For 14 crystals of space group P-4m2 that contain antimony, the table gives the mean nearest-neighbour distance, transverse speed of sound and entropy at 298 K that PBEsol calculations in VASP yield.

\begin{tabular}{lrrr}
\hline
crystal & mean nearest-neighbour distance (Å) & transverse speed of sound (km/s) & entropy at 298 K (J/(K·mol of atoms)) \\
\hline
B2SbP & 2.07 & 4.725 & 15.51 \\
Al3BSb4 & 2.55 & 2.679 & 31.00 \\
TaNbRu2Sb2 & 2.65 & 2.659 & 31.26 \\
Sc2NiPdSb2 & 2.65 & 2.915 & 31.88 \\
Ga2SbP & 2.46 & 2.777 & 32.77 \\
Mg2Cu2SnSb & 2.66 & 2.691 & 33.98 \\
Mg2NiAgSb2 & 2.65 & 2.476 & 34.60 \\
Al3GaSb4 & 2.66 & 2.546 & 34.64 \\
LuYNi2Sb2 & 2.69 & 2.746 & 34.80 \\
GaAlSb2 & 2.66 & 2.479 & 36.00 \\
LuYPt2Sb2 & 2.80 & 2.223 & 39.28 \\
Mg2AgAuSb2 & 2.77 & 1.801 & 39.48 \\
Ga3InSb4 & 2.68 & 2.149 & 40.25 \\
AlIn3Sb4 & 2.77 & 2.020 & 41.60 \\
\hline
\end{tabular}

- Of all entries, LuYPt2Sb2 has the largest mean nearest-neighbour distance, at 2.80 Å, and B2SbP the smallest mean nearest-neighbour distance, at 2.07 Å.
- The mean nearest-neighbour distance and the entropy at 298 K tend to rise together: a larger mean nearest-neighbour distance usually comes with a higher entropy at 298 K.
- The tendency does not hold for TaNbRu2Sb2 and Ga2SbP. Although TaNbRu2Sb2 has a larger mean nearest-neighbour distance (2.65 Å against 2.46 Å), its entropy at 298 K is lower than that of Ga2SbP (31.26 J/(K·mol of atoms) against 32.77 J/(K·mol of atoms)).